For 8 point defects in crystals that contain germanium, maximum atomic spin moment and gap between filled and empty levels were calculated with LDA in CP2K. The table sums up what came out. Structural relaxation was done separately and earlier, with PBE.

| crystal | crystal structure | defect | max. spin moment of an atom (μB) | gap between filled and empty levels (eV) |
|---|---|---|---|---|
| Si9Ge | Cm | Si vacancy (site 7 of 9), cell of 29 atoms | 0.000 | 0.000 |
| Si3Ge3N8 | R3 | Al-doped, cell of 28 atoms | 0.131 | 0.000 |
| Ge3N4 | I-43d | N vacancy, cell of 27 atoms | 0.180 | 0.000 |
| Zr3Ge3N8 | R3 | N vacancy (next to 1 Ge and 2 Zr), cell of 27 atoms | 0.400 | 0.022 |
| Ge2SiN4 | Cc | N interstitial, cell of 29 atoms | 0.463 | 0.095 |
| Ge3Sn3N8 | P-6 | 6.25% Si | 0.591 | 0.000 |
| Si5GeN8 | Pm | 12.5% O | 0.594 | 0.346 |
| ZrGeSn2O8 | I-4 | Sn vacancy (4-fold site), cell of 23 atoms | 0.716 | 0.115 |

Sorting by gap between filled and empty levels mostly sorts by maximum atomic spin moment as well: crystals with a larger gap between filled and empty levels generally show a larger maximum atomic spin moment. The N vacancy in Zr3Ge3N8 goes against this: its gap between filled and empty levels is larger than that of Ge3Sn3N8 with 6.25% Si (0.022 eV against 0.000 eV), yet its maximum atomic spin moment is smaller (0.400 μB against 0.591 μB).